**Table of band gaps for crystals that contain cadmium**

I calculated the band gaps of 15 crystals that contain cadmium with PW91, using GPAW, and put the results in the table below. For the structures I used r2SCAN relaxations done in advance, with a different method from the one used here. I didn't compute the mean atomic mass. It is simply worked out from the formula.

| crystal | structure | band gap (eV) | mean atomic mass (u) |
|---|---|---|---|
| Cd7Sn | P4/mmm | 0.000 | 113.2 |
| Cd3HgSe4 | Pc | 0.173 | 106.7 |
| CdHgS2 | Pmn2_1 | 0.295 | 94.3 |
| Cd4Te3Se | P3m1 | 0.332 | 113.9 |
| ZnCd6HgSe8 | P1 | 0.399 | 98.3 |
| CdTe | zinc blende | 0.655 | 120.0 |
| ZnCd3Te4 | Cm | 0.677 | 114.1 |
| ZnCdHgS3 | Cm | 0.691 | 79.1 |
| Mg2Zn2Cd4Te5Se3 | Pm | 0.717 | 94.0 |
| Zn2Cd3Te5 | Imm2 | 0.771 | 110.6 |
| Zn4Cd2Se3S3 | Cm | 1.058 | 68.3 |
| Mg4Cd4Te5Se3 | Pm | 1.102 | 88.9 |
| CaMg2CdTe4 | Cm | 1.779 | 88.9 |
| CaMg2CdO4 | Cm | 1.873 | 33.1 |
| CaMg2CdS4 | Cm | 2.499 | 41.2 |

I see a tendency for a higher mean atomic mass to come with a smaller band gap, with a few entries that don't follow it. It doesn't hold for every pair. For CdTe I get a mean atomic mass of 120.0 u and a band gap of 0.655 eV, for Cd3HgSe4 a mean atomic mass of 106.7 u and a band gap of 0.173 eV, so CdTe has the higher mean atomic mass but its band gap is larger.

A further case is ZnCd3Te4 against CdHgS2. Although ZnCd3Te4 has the higher mean atomic mass (114.1 u vs. 94.3 u), the band gap of ZnCd3Te4 is larger than that of CdHgS2, 0.677 eV vs. 0.295 eV. The band gap ranges from 0.000 eV for Cd7Sn up to 2.499 eV for CaMg2CdS4. Measured band gaps are usually larger than those from PW91.